Using Stillinger-Weber as implemented in LAMMPS, the elastic constant C12 and elastic constant C33 were computed for 10 crystals that contain selenium. The table summarizes these values.

| crystal | structure | C12 (GPa) | C33 (GPa) |
|---|---|---|---|
| Zn2SeS | R3m | 59.7 | 150.17 |
| Zn3CdSeS3 | R3m | 58.1 | 141.04 |
| Zn6Te3SeS2 | P-4m2 | 55.0 | 103.80 |
| Zn2Cd2TeSe2S | R3m | 48.8 | 112.18 |
| Hg8Te2Se3S3 | P3m1 | 41.4 | 85.15 |
| Hg4TeSeS2 | P-4m2 | 38.5 | 75.62 |
| Hg5Te2Se3 | R3m | 36.2 | 74.36 |
| Cd6TeSe5 | P3m1 | 32.5 | 95.89 |
| Cd4Hg4Te7Se | P3m1 | 32.5 | 72.20 |
| Cd2TeSe | R3m | 31.4 | 86.11 |

As a rule, though not without exceptions, the crystals whose elastic constant C33 is higher are also those whose elastic constant C12 is higher. Not every pair follows this rule. With 86.11 GPa against 74.36 GPa, Cd2TeSe has a higher elastic constant C33 than Hg5Te2Se3, but its elastic constant C12 is lower: 31.4 GPa compared with 36.2 GPa.

The 4 crystals that contain zinc have a mean elastic constant C12 of 55.4 GPa, compared with 35.4 GPa for the others. Among the crystals in the table, Zn2SeS has the highest elastic constant C12, at 59.7 GPa, and Cd2TeSe the lowest, at 31.4 GPa.